**Electron affinity and minimum direct gap of films that contain phosphorus from calculation**

We calculated the electron affinity and minimum direct gap of 13 films that contain phosphorus with PBE+D3(BJ) as implemented in Quantum ESPRESSO 7.5, and the table that follows reports the values obtained. The structures used here were not relaxed in the present calculations but had previously been relaxed with PBE.

| crystal | crystal structure | film | electron affinity (eV) | minimum direct gap (eV) |
|---|---|---|---|---|
| GaInAsP(11-20) | R3m | 12.4 Å | 4.12 | 0.94 |
| In2AsP(11-20) | R3m | 8.6 Å | 4.08 | 0.98 |
| Al2Ga2BiSbP2(11-20) | – | 8 Å, Bi at the surface | 3.69 | 1.07 |
| AlGaSbP(11-20) | – | 8 Å, Sb at the surface | 3.87 | 1.19 |
| Al2Ga2SbP2N(11-20) | – | 8 Å, N at the surface | 3.95 | 1.31 |
| Al3As2P(11-20) | P3m1 | 8.0 Å | 4.25 | 1.42 |
| AlGaPN(11-20) | P3m1 | 7.0 Å | 3.79 | 1.46 |
| Al5As3P2(11-20) | R3m | 8.0 Å | 4.25 | 1.48 |
| AlGa2SbPN(010) | – | 7 Å, Sb at the surface | 3.62 | 1.50 |
| Al4AsP3(11-20) | R3m | 7.9 Å | 4.31 | 1.54 |
| In3AsP2(100) | I-4m2 | 4.3 Å | 3.61 | 1.62 |
| AlGa2P2N(010) | – | 7 Å, P at the surface | 3.79 | 1.82 |
| AlPO4(001) | P2_1 | 9.0 Å | 4.09 | 3.80 |

No evident connection between the minimum direct gap and the electron affinity can be read from the table. If only the 6 crystals that contain arsenic are considered, the average electron affinity is 4.10 eV, whereas the other crystals give an average of 3.83 eV. The electron affinity of Al4AsP3(11-20), 4.31 eV, is the largest in the set, whereas that of In3AsP2(100), 3.61 eV, is the smallest.